Calculations with r2SCAN, run in the unnamed plane-wave code, supplied the formation energy and lattice parameter a of the 17 crystals of space group P2_13 collected in the table below. The mean atomic mass does not come from the calculations at all but simply from the composition in the formula.

| crystal | formation energy (eV/atom) | mean atomic mass (u) | a (Å) |
|---|---|---|---|
| ZrSO | -2.816 | 46.43 | 5.723 |
| LaRhSi | -1.058 | 89.97 | 6.392 |
| AlPd | -0.935 | 66.70 | 4.866 |
| GaPt | -0.677 | 132.40 | 4.920 |
| AlNi | -0.644 | 42.84 | 4.578 |
| PtSbAs | -0.547 | 130.59 | 6.261 |
| CoSi | -0.494 | 43.51 | 4.383 |
| OsSi | -0.377 | 109.16 | 4.758 |
| NiSi | -0.368 | 43.39 | 4.465 |
| PdTeSe | -0.297 | 104.33 | 6.470 |
| FeSi | -0.274 | 41.97 | 4.403 |
| CrSi | -0.120 | 40.04 | 4.558 |
| AuSnSb | -0.100 | 145.81 | 6.687 |
| CoGe | -0.035 | 65.78 | 4.580 |
| OsGe | 0.122 | 131.43 | 4.904 |
| WGe | 0.164 | 128.24 | 4.971 |
| OsPb | 1.088 | 198.71 | 5.345 |

The lattice parameter a spans a range from 4.383 Å for CoSi up to 6.687 Å for AuSnSb. In most cases, the crystals with the larger lattice parameter a are also the ones with the higher mean atomic mass. ZrSO and OsSi go against the tendency: ZrSO has the larger lattice parameter a of the two (5.723 Å against 4.758 Å), while its mean atomic mass is lower (46.43 u against 109.16 u). A second exception involves LaRhSi and GaPt: LaRhSi has the larger lattice parameter a, 6.392 Å against 4.920 Å, yet its mean atomic mass is lower, at 89.97 u compared with 132.40 u for GaPt. AlPd and GaPt are almost identical in lattice parameter a, at 4.866 Å and 4.920 Å, yet their mean atomic mass differs clearly: 66.70 u against 132.40 u.